Effective electron mass, effective hole mass, volume per atom and band gap of crystals that contain sulfur

Listed below are 10 crystals that contain sulfur together with their effective electron mass, effective hole mass, volume per atom and band gap, as obtained from calculations with r2SCAN+D3(BJ)-ATM+SOC in the unnamed plane-wave code.

| crystal | structure | electron mass (mₑ) | hole mass (mₑ) | volume per atom (Å³) | band gap (eV) |
|---|---|---|---|---|---|
| H4CSN2 | Pmc2_1 | 2.14 | 1.6 | 10.680 | 3.7 |
| W3MoS8 | P-6m2 | 0.65 | 0.7 | 18.178 | 0.9 |
| PtS2 | CdI2 type | 0.34 | 0.6 | 19.020 | 1.0 |
| Pt3SnS8 | P-3m1 | 0.49 | 1.3 | 20.162 | 1.2 |
| PtSnS4 | P2/m | 0.55 | 1.0 | 21.124 | 1.3 |
| PtSn3S8 | P-3m1 | 1.35 | 0.7 | 22.109 | 1.7 |
| SnS2 | CdI2 type | 0.47 | 1.3 | 23.235 | 1.8 |
| InS | R-3m | 0.18 | 0.3 | 26.646 | 1.2 |
| Al4Te2SeS | P3m1 | 0.64 | 0.3 | 27.330 | 1.1 |
| In4Te2SeS | P3m1 | 0.09 | 0.1 | 32.027 | 0.3 |

The data suggest that effective hole mass and band gap are linked, in the sense that a larger band gap is mostly found together with a larger effective hole mass. Against this tendency, W3MoS8 has a larger effective hole mass than InS (0.7 mₑ and 0.3 mₑ) but a smaller band gap (0.9 eV and 1.2 eV).